Calculated volume per atom, formation energy and density of crystals that contain lanthanum

For 17 crystals that contain lanthanum, the table gives the volume per atom, formation energy and density as calculated with PBEsol. The calculations were run in Quantum ESPRESSO. Unlike the other columns, the mean atomic mass needs no calculation, since it is fixed by the formula alone.

\begin{tabular}{lrrrrr}
\hline
crystal & structure & volume per atom (Å³) & formation energy (eV/atom) & density (g/cm³) & mean atomic mass (u) \\
\hline
La3Mn3Al2C2 & P-4m2 & 19.140 & 0.21 & 5.7 & 66.0 \\
La6InHgC2 & P4/mmm & 27.311 & -0.27 & 7.1 & 117.3 \\
La2CuAgSi2 & P-6m2 & 21.833 & -0.57 & 6.4 & 84.2 \\
LaNbGe3 & P6\_3/mmc & 20.210 & -0.67 & 7.4 & 89.9 \\
LaSn2 & Cmmm & 27.786 & -0.74 & 7.5 & 125.4 \\
La3Pt2 & R-3 & 26.700 & -0.90 & 10.0 & 161.4 \\
LaSbTe & P4/nmm & 30.012 & -1.29 & 7.2 & 129.4 \\
LaSc2S3 & Immm & 19.597 & -2.01 & 4.6 & 54.2 \\
La2SeO6 & C2/c & 14.108 & -2.45 & 5.9 & 50.3 \\
LaFeO3 & cubic perovskite & 11.033 & -2.49 & 7.3 & 48.6 \\
La2V2O9 & C2/m & 13.061 & -2.55 & 5.1 & 40.3 \\
LaTi2TaO8 & I-4m2 & 12.940 & -3.04 & 5.8 & 45.3 \\
LaYP2O8 & I-4m2 & 12.722 & -3.09 & 4.5 & 34.8 \\
KLaTi2O6 & Amm2 & 11.739 & -3.17 & 5.2 & 37.0 \\
LaNbO4 & I4\_1/a & 13.841 & -3.21 & 5.9 & 49.3 \\
KLaZr2O6 & Pmm2 & 14.017 & -3.29 & 5.4 & 45.6 \\
LaScO3 & cubic perovskite & 12.987 & -3.44 & 5.9 & 46.4 \\
\hline
\end{tabular}

In this table, a higher mean atomic mass mostly goes along with a larger volume per atom. La2V2O9 and LaFeO3 are one counterexample. The mean atomic mass of LaFeO3 (48.6 u) is higher than that of La2V2O9 (40.3 u), but the volume per atom of LaFeO3 (11.033 Å³) is smaller than that of La2V2O9 (13.061 Å³). If only the 9 crystals that contain oxygen are considered, the mean volume per atom is 12.939 Å³. The remaining crystals give a mean of 24.074 Å³.

These results do not tell whether every crystal listed can actually be made. Some are known only from calculations.